## Formation energy, mean nearest-neighbour distance and density of crystals of space group Amm2

For 10 crystals of space group Amm2 we have calculated the formation energy, mean nearest-neighbour distance and density with PBEsol, using VASP, and the results are collected in the following table. The mean atomic mass in the table is not a result of the calculations. It follows directly from the formula.

| crystal | formation energy (eV/atom) | mean nearest-neighbour distance (Å) | density (g/cm³) | mean atomic mass (u) |
|---|---|---|---|---|
| Zn3Ga2Ag3 | -0.03 | 2.7382 | 8.81 | 82.40 |
| La2NiPdSi4 | -0.76 | 2.5428 | 6.22 | 69.41 |
| Co3Cu3Sn2 | 0.04 | 2.5368 | 9.73 | 75.61 |
| In4SiPbP4 | 0.10 | 2.5117 | 5.82 | 81.85 |
| Ta3W3B2P2 | -0.45 | 2.3216 | 14.85 | 117.79 |
| HfTi3N2 | -1.44 | 2.0892 | 7.57 | 58.35 |
| ScSn2BiO6 | -1.66 | 2.0708 | 6.60 | 58.73 |
| ZrTiPb2O6 | -2.48 | 2.0131 | 7.93 | 64.95 |
| Sc3Al2InN6 | -1.35 | 2.0082 | 4.36 | 32.31 |
| Sc3Al2BN6 | -1.22 | 1.8510 | 3.54 | 23.64 |

The density spans a range from 3.54 g/cm³ for Sc3Al2BN6 up to 14.85 g/cm³ for Ta3W3B2P2. On the whole, the density is higher where the mean atomic mass is higher. This is a tendency, not a strict law. One departure from the rule is found in In4SiPbP4, whose mean atomic mass of 81.85 u is higher than the 58.35 u of HfTi3N2, while its density of 5.82 g/cm³ is lower than the 7.57 g/cm³ of HfTi3N2. The lower density of In4SiPbP4 compared with HfTi3N2 comes from the space its atoms occupy. The volume per atom is 23.348 Å³ for In4SiPbP4 and 12.799 Å³ for HfTi3N2, and this outweighs the heavier atoms of In4SiPbP4, since density is mean atomic mass over volume per atom. Taking the 3 crystals that contain scandium on their own, we find a mean density of 4.83 g/cm³. For the remaining crystals the mean is 8.70 g/cm³.

It should be kept in mind that such calculations say nothing about whether each of these crystals can actually be made. Some of them exist only on paper.